# The maximum zone-centre phonon frequency without LO shift, elastic constant C44 and transverse speed of sound of crystals of three elements

The table lists the maximum zone-centre phonon frequency without LO shift, elastic constant C44 and transverse speed of sound of 7 crystals of three elements. All values were calculated with PET-OMAD-S in UPET.

| crystal | max. phonon at Γ, no LO shift (cm⁻¹) | C44 (GPa) | transverse speed of sound (km/s) |
|---|---|---|---|
| HfTa3C4 (I4/mmm) | 661.66 | 113 | 3.346 |
| MoSiGe (I4mm) | 346.21 | 142 | 4.275 |
| AgPtRu3 (R3m) | 265.86 | 78 | 2.721 |
| CaNi2As2 (I4/mmm) | 246.93 | 35 | 2.382 |
| GaIn2S3 (P-3m1) | 189.60 | 24 | 1.968 |
| ZnSn4Te5 (I4/mmm) | 133.98 | 10 | 1.768 |
| Bi3Sb2Te5 (R-3m) | 115.52 | 26 | 1.234 |

The maximum zone-centre phonon frequency without LO shift and the transverse speed of sound tend to rise together. Where the maximum zone-centre phonon frequency without LO shift is higher, the transverse speed of sound is mostly higher too. The tendency fails for HfTa3C4 and MoSiGe. Of the two, HfTa3C4 has the higher maximum zone-centre phonon frequency without LO shift, with 661.66 cm⁻¹ against 346.21 cm⁻¹. But the transverse speed of sound of HfTa3C4 is lower: 3.346 km/s against 4.275 km/s. At the top of the range in maximum zone-centre phonon frequency without LO shift stands HfTa3C4, with 661.66 cm⁻¹. At the bottom stands Bi3Sb2Te5, with 115.52 cm⁻¹.